**A table of net spin moment per atom, mean nearest-neighbour distance and density for crystals that contain manganese**

In this example, VASP 6.6.1 and PBEsol were used to calculate the net spin moment per atom, mean nearest-neighbour distance and density for 13 crystals that contain manganese, and the results are collected in the table below.

\begin{tabular}{lrrr}
\hline
crystal & net moment per atom (μB) & mean nearest-neighbour distance (Å) & density (g/cm³) \\
\hline
Mn2SeSO8 (Amm2) & 0.83 & 1.656 & 3.86 \\
Mg2TiMnO6 (P4/mmm) & 0.30 & 1.988 & 3.94 \\
Li2Ta3MnO8 (R3m) & 0.31 & 1.996 & 7.76 \\
Mn2BiSbO6 (R3) & 0.80 & 2.017 & 7.39 \\
BaMn3O4 (Cmmm) & 1.32 & 2.030 & 5.22 \\
MnMoS3 (P2\_1/m) & 0.37 & 2.285 & 4.87 \\
MnGaFeAs (P2\_1) & 0.75 & 2.355 & 8.42 \\
Mn2CoSi (F-43m) & 0.75 & 2.403 & 7.66 \\
MgMn2GaNi4 (R-3m) & 1.04 & 2.462 & 7.57 \\
Mn3Cu5Ag2 (P4/mmm) & 1.09 & 2.572 & 8.83 \\
SrMn2Sb2 (P-3m1) & 1.35 & 2.743 & 5.87 \\
MnZnTe2 (P4/mmm) & 0.00 & 2.818 & 6.90 \\
KMnSb (P4/nmm) & 0.00 & 2.957 & 4.32 \\
\hline
\end{tabular}

A first guess might be that density and net spin moment per atom go together, but in this table they show no clear relation.